Each row is one of 6 films with (110) faces. The columns give the minimum direct gap, electron affinity and ionisation energy. These are calculated values (PBE+D3, GPAW). The structures used here come from an earlier relaxation with r2SCAN, which is another method.

```
crystal	crystal structure	film	minimum direct gap (eV)	electron affinity (eV)	ionisation energy (eV)
InAs(110)	zinc blende	10.7 Å	0.71	4.040	4.75
MgSnAs2(110)	I-42d	4.3 Å	1.34	4.111	5.42
AgGaS2(110)	I-42d	6.1 Å	2.05	3.963	5.96
AlN(110)	zinc blende	12.4 Å	3.00	2.848	5.61
SiO2(110)	rutile	11.9 Å	3.97	3.854	7.82
SiGeO4(110)	C222_1	14.9 Å	4.36	3.872	8.18
```

As a rule, a larger electron affinity comes with a smaller minimum direct gap. There may be exceptions. The trend is not strict. For SiGeO4(110) the electron affinity is 3.872 eV, for AlN(110) it is 2.848 eV. So SiGeO4(110) has the larger electron affinity. But the minimum direct gap of SiGeO4(110) (4.36 eV) is larger than that of AlN(110) (3.00 eV). MgSnAs2(110) has the largest electron affinity in the table, with 4.111 eV. AlN(110) has the smallest electron affinity, with 2.848 eV.